**Surface energy and mean nearest-neighbour distance for a set of films that contain chromium**

The surface energy and mean nearest-neighbour distance listed here for 12 films that contain chromium are calculated values (PET-OMat-S, UPET 0.3.1).

```
crystal	crystal structure	film	surface energy (J/m²)	mean nearest-neighbour distance (Å)
CrGeTe2(10-10)	P-3m1	10.8 Å	0.20	2.824
CrSn2(0001)	P6_222	12.4 Å	0.35	2.873
MnCrSe2(10-10)	P-3m1	6.6 Å	0.39	2.604
Cr3Te4(001)	C2/m	18.4 Å	0.77	2.699
CrSb(10-10)	NiAs type	13.9 Å	0.89	2.722
CrAl2FeGe2(001)	P-4m2	11.5 Å	1.17	2.549
Nb2CrWN2(110)	P4mm	6.5 Å	1.84	2.066
CrN(11-20)	P6_3/mmc	5.3 Å	2.22	1.906
Nb2Cr2CN(010)	P2_1/m	9.1 Å	2.66	2.023
CrMo(010)	Cmmm	12.8 Å	2.70	2.543
CrFeB2(010)	Pmc2_1	12.2 Å	3.13	1.938
CrB4(010)	Pnnm	8.2 Å	4.04	1.771
```

In this table, a higher surface energy usually comes with a smaller mean nearest-neighbour distance. Not every pair fits. Although the surface energy of CrSb(10-10) is higher than that of MnCrSe2(10-10) (0.89 J/m², 0.39 J/m²), its mean nearest-neighbour distance, 2.722 Å, is larger than the 2.604 Å of MnCrSe2(10-10).

No crystal in the table exceeds CrB4(010) in surface energy (4.04 J/m²), and none falls below CrGeTe2(10-10) (0.20 J/m²). Nb2Cr2CN(010) and CrMo(010) have nearly the same surface energy (2.66 J/m² and 2.70 J/m²) but clearly different mean nearest-neighbour distances (2.023 Å and 2.543 Å).